Tabulated bulk modulus, elastic constant C44, elastic constant C11 and formation energy of crystals of space group I4/m

Calculations with PET-OMat-S in UPET provided the bulk modulus, elastic constant C44, elastic constant C11 and formation energy of 10 crystals of space group I4/m, which are listed in the table below.

| crystal | bulk modulus (GPa) | C44 (GPa) | C11 (GPa) | formation energy (eV/atom) |
|---|---|---|---|---|
| Cu4W | 169.61 | 52.6 | 211.1 | 0.3882 |
| B2Te5 | 26.84 | 12.5 | 55.3 | 0.2038 |
| Cu4Pd | 149.11 | 71.8 | 201.4 | -0.0758 |
| Pt4W | 261.72 | 135.4 | 366.6 | -0.2974 |
| AlNi4 | 186.95 | 116.2 | 272.4 | -0.3236 |
| Sr2CdMoS6 | 58.15 | 15.5 | 86.1 | -0.9704 |
| Sc4InN5 | 183.47 | 143.9 | 341.3 | -1.5030 |
| Sc4GaN5 | 191.30 | 147.7 | 342.3 | -1.5497 |
| Sc4AlN5 | 200.49 | 165.0 | 382.9 | -1.7548 |
| LuSc4N5 | 187.94 | 154.1 | 378.6 | -1.9513 |

Among these crystals, Cu4W has the highest formation energy, at 0.3882 eV/atom, and LuSc4N5 the lowest, at -1.9513 eV/atom. Crystals with a higher elastic constant C44 tend to have a lower formation energy. The comparison of Cu4Pd with Sr2CdMoS6 departs from the trend: the elastic constant C44 is 71.8 GPa for Cu4Pd and 15.5 GPa for Sr2CdMoS6, but the formation energy is -0.0758 eV/atom and -0.9704 eV/atom, so Cu4Pd has the higher value. Splitting the table by whether the crystals contain scandium gives a mean formation energy of -1.6897 eV/atom for those 4 and -0.1792 eV/atom for the rest. The series Sc4AlN5 -1.7548 eV/atom, Sc4GaN5 -1.5497 eV/atom, Sc4InN5 -1.5030 eV/atom differs in only one element, taken from successive rows of the same group. The formation energy rises at each step.